We ran PBEsol calculations in VASP for 10 films with (001) faces. The table gives the resulting minimum direct gap and ionisation energy for each of them. Before these calculations, all structures were relaxed with PBE.

```json
[
  {"crystal": "ScNbO4(001)", "crystal structure": "I4_1/a", "film": "10.6 Å", "minimum direct gap (eV)": 3.36, "ionisation energy (eV)": 7.6},
  {"crystal": "SiGe(001)", "crystal structure": "Pmma", "film": "22.4 Å, H-capped", "minimum direct gap (eV)": 0.62, "ionisation energy (eV)": 4.5},
  {"crystal": "HfSnO4(001)", "crystal structure": "P2_1/c", "film": "10.8 Å", "minimum direct gap (eV)": 2.18, "ionisation energy (eV)": 6.7},
  {"crystal": "BiF3(001)", "crystal structure": "Pnma", "film": "7.6 Å", "minimum direct gap (eV)": 4.37, "ionisation energy (eV)": 7.7},
  {"crystal": "TiCu4S4(001)", "crystal structure": "I-42m", "film": "21.4 Å", "minimum direct gap (eV)": 1.45, "ionisation energy (eV)": 5.6},
  {"crystal": "AlPO4(001)", "crystal structure": "P2_1", "film": "4.5 Å", "minimum direct gap (eV)": 5.49, "ionisation energy (eV)": 8.3},
  {"crystal": "TiO2(001)", "crystal structure": "C2/m", "film": "6.3 Å", "minimum direct gap (eV)": 2.74, "ionisation energy (eV)": 6.9},
  {"crystal": "MgF2(001)", "crystal structure": "Pa-3", "film": "10.0 Å", "minimum direct gap (eV)": 5.33, "ionisation energy (eV)": 8.2},
  {"crystal": "Ti3Se2O4(001)", "crystal structure": "–", "film": "7 Å, Se at the surface", "minimum direct gap (eV)": 0.61, "ionisation energy (eV)": 6.2},
  {"crystal": "HfO2(001)", "crystal structure": "rutile", "film": "8.1 Å", "minimum direct gap (eV)": 3.24, "ionisation energy (eV)": 5.3}
]
```

In most cases, the crystal with the higher ionisation energy also has the larger minimum direct gap. This does not hold for HfSnO4(001) and HfO2(001). The ionisation energy of HfSnO4(001) is higher (6.7 eV against 5.3 eV), but its minimum direct gap of 2.18 eV is smaller than the 3.24 eV of HfO2(001). The largest minimum direct gap in the table belongs to AlPO4(001), with 5.49 eV, and the smallest to Ti3Se2O4(001), with 0.61 eV. The 3 crystals that contain titanium have a mean minimum direct gap of 1.60 eV, while the others average 3.51 eV.